Data on crystals of four elements: transverse speed of sound and density

All transverse speed of sound and density values for the 11 crystals of four elements below were calculated in SevenNet at the SevenNet-l3i5 level.

| crystal | structure | transverse speed of sound (km/s) | density (g/cm³) |
|---|---|---|---|
| MnFe2Co5Pt4 | Pmmm | 2.59 | 13.56 |
| MnFeNiPt | Pmmm | 2.15 | 11.94 |
| Pd2Pt2SiGe | Pmmm | 1.54 | 11.89 |
| Co4NiCu2Pt | P2/m | 2.58 | 10.78 |
| Zr2HfVN4 | Pmm2 | 3.53 | 8.55 |
| TiCo2IrSi4 | Pm | 2.48 | 7.65 |
| CoNi3Si3Ge | Pm | 2.57 | 6.56 |
| TaNbAl2O8 | I-4 | 2.80 | 6.35 |
| MgZnCd4O6 | Cm | 2.11 | 5.74 |
| Zn4TeSe2S | P-42m | 2.02 | 4.97 |
| La2ScAlO6 | Cm | 3.10 | 4.77 |

The transverse speed of sound ranges from 1.54 km/s for Pd2Pt2SiGe up to 3.53 km/s for Zr2HfVN4. The values give no clear sign that the density depends on the transverse speed of sound here. MnFe2Co5Pt4 and CoNi3Si3Ge have nearly the same transverse speed of sound, 2.59 km/s and 2.57 km/s, but clearly different values of the density, 13.56 g/cm³ and 6.56 g/cm³.